For 6 crystals that contain yttrium, minimum direct gaps were calculated with revPBE in GPAW and are tabulated below. Before these calculations, each structure was relaxed with PBE. Unlike the other columns, the mean atomic mass is fixed by the formula alone.

```
crystal   structure  mean atomic mass (u)  minimum direct gap (eV)
LaYAl2O6        R32                    38                      4.6
La3YO6          R-3                    60                      4.0
YScO3      P6_3/mmc                    36                      3.3
NaYZr2O6      Fm-3m                    39                      2.5
CaY2Se4      spinel                    76                      2.2
Y2Se2S        P-6m2                    74                      1.7
```

A higher mean atomic mass tends to go with a smaller minimum direct gap. Compared with YScO3, LaYAl2O6 has a higher mean atomic mass, 38 u against 36 u, but a larger minimum direct gap, 4.6 eV against 3.3 eV. The minimum direct gap is largest for LaYAl2O6, at 4.6 eV, and smallest for Y2Se2S, at 1.7 eV.